Using UPET 0.3.1, the formation energy, elastic constant C12, mean nearest-neighbour distance and elastic constant C13 of the 17 crystals that contain phosphorus collected in this table were computed with PET-MAD-S 1.6.

```
crystal      structure  formation energy (eV/atom)  C12 (GPa)  mean nearest-neighbour distance (Å)  C13 (GPa)
Ba2Hf2P3F3       P-6m2                      −2.161         14                                2.548       4.19
BaHfBiP            R3m                      −0.995         19                                2.903      44.35
AlIn4As3P2       I-4m2                      −0.418         29                                2.544      49.83
Al8Bi4As3P         R3m                      −0.229         33                                2.520      30.11
Ga8Sb3As2P3       P3m1                      −0.323         40                                2.451      27.03
LiCu4As2P       P4/mmm                      −0.032         40                                2.381      50.64
Ga5As2P3           R3m                      −0.483         42                                2.381      32.35
Al3Ga4As4P3        R3m                      −0.548         42                                2.399      33.50
Cu2PBr             R3m                      −0.059         42                                2.264      58.91
GaB2P3           I-4m2                      −0.327         44                                2.055      79.22
GaIn4P5            R3m                      −0.382         45                                2.493      36.63
Al3In2AsP4         R3m                      −0.551         46                                2.409      36.74
LuZn3As2P        P-6m2                      −0.496         59                                2.386      10.14
B3SbAsP           P3m1                       0.007         64                                2.042      43.85
Al2InPN2          P3m1                      −0.586         70                                2.043      78.39
HfTi3P3C           R3m                      −1.134         98                                2.408     118.25
LuAuPF             R3m                      −1.787        179                                2.363      68.46
```

At the upper end of the range of elastic constant C12 lies LuAuPF with 179 GPa, and at the lower end Ba2Hf2P3F3 with 14 GPa. In most cases, a larger mean nearest-neighbour distance goes together with a lower elastic constant C12. This does not hold for HfTi3P3C compared with Cu2PBr. With a larger mean nearest-neighbour distance, 2.408 Å versus 2.264 Å, HfTi3P3C nonetheless has a higher elastic constant C12, 98 GPa versus 42 GPa. GaIn4P5 and LiCu4As2P provide a further exception: with 2.493 Å, the mean nearest-neighbour distance of GaIn4P5 is larger than the 2.381 Å of LiCu4As2P, while the elastic constant C12 of GaIn4P5, at 45 GPa, is higher than that of LiCu4As2P (40 GPa). The crystals LuZn3As2P and LuAuPF have almost the same mean nearest-neighbour distance, 2.386 Å and 2.363 Å, but clearly different values of elastic constant C12, 59 GPa and 179 GPa.